Computed formation energies for crystals that contain indium

This table gives calculated formation energies for 17 crystals that contain indium. The calculations used PET-MAD-S 1.6 and were run in UPET. The mean atomic mass comes straight from the formula, not from the calculations.

| crystal | structure | mean atomic mass (u) | formation energy (eV/atom) |
|---|---|---|---|
| InB3Sb4 | Pm | 79.29 | 0.41 |
| Be3InBi2P | P-6m2 | 84.40 | 0.17 |
| NbInSi2 | R3m | 65.97 | 0.16 |
| In2BSb2As | Imm2 | 93.15 | 0.10 |
| In4AsP2N | P-42m | 76.27 | −0.20 |
| GaIn3Sb4 | Pmm2 | 112.65 | −0.23 |
| GaIn6Sb7 | R3m | 115.07 | −0.23 |
| In2AsP | Cm | 83.88 | −0.38 |
| AlGaIn6Te8 | Amm2 | 112.90 | −0.41 |
| AlGaIn2N4 | Pmm2 | 47.80 | −0.42 |
| Ga4InAsP4 | R3m | 59.25 | −0.45 |
| Al2Ga5InAs8 | Cm | 69.80 | −0.46 |
| Al2Ga3InAs4P2 | P1 | 61.63 | −0.50 |
| AlIn2N3 | P3m1 | 49.77 | −0.51 |
| Al2InAs2P | I-4m2 | 58.27 | −0.55 |
| ZnAlInS4 | R3m | 47.92 | −0.96 |
| Al3Ga2InN6 | Pm | 34.94 | −1.02 |

The highest formation energy belongs to InB3Sb4 (0.41 eV/atom), the lowest formation energy to Al3Ga2InN6 (−1.02 eV/atom). There is a clear tendency here. Where the mean atomic mass is higher, the formation energy is usually higher too.

AlGaIn6Te8 and NbInSi2 go against this. AlGaIn6Te8 has the higher mean atomic mass (112.90 u against 65.97 u), yet its formation energy is lower (−0.41 eV/atom against 0.16 eV/atom). Here is a further case. InB3Sb4 has a mean atomic mass of 79.29 u and a formation energy of 0.41 eV/atom. GaIn6Sb7 has a higher mean atomic mass of 115.07 u, yet its formation energy is lower, at −0.23 eV/atom. In the table, 8 crystals contain aluminium. Their mean formation energy is −0.60 eV/atom, compared with −0.07 eV/atom for the rest.